# Computed maximum zone-centre phonon frequency without LO shift, lattice parameter c and lattice parameter b for a set of crystals of space group Pmmm

The table below lists the maximum zone-centre phonon frequency without LO shift, lattice parameter c and lattice parameter b of 6 crystals of space group Pmmm. All values were calculated with vdW-DF-cx in SIESTA.

| crystal | max. phonon at Γ, no LO shift (cm⁻¹) | c (Å) | b (Å) |
|---|---|---|---|
| LiYAgP2 | 457.31 | 5.7152 | 3.92 |
| Zn2NiCu | 261.03 | 5.4138 | 3.30 |
| InNiCuAg | 228.07 | 4.2294 | 4.10 |
| InCuAgRh | 224.97 | 4.1827 | 3.85 |
| InCuAgRu | 234.35 | 4.1668 | 3.93 |
| InCuAgIr | 214.93 | 4.1347 | 3.93 |

It can be seen that lattice parameter c and maximum zone-centre phonon frequency without LO shift mostly rise together: the crystals with a larger lattice parameter c usually have a higher maximum zone-centre phonon frequency without LO shift. An exception to this tendency is formed by InNiCuAg and InCuAgRu. The lattice parameter c of InNiCuAg is larger (4.2294 Å against 4.1668 Å), yet its maximum zone-centre phonon frequency without LO shift (228.07 cm⁻¹) is lower than that of InCuAgRu (234.35 cm⁻¹). The highest maximum zone-centre phonon frequency without LO shift in the table is found for LiYAgP2 (457.31 cm⁻¹), and the lowest maximum zone-centre phonon frequency without LO shift for InCuAgIr (214.93 cm⁻¹).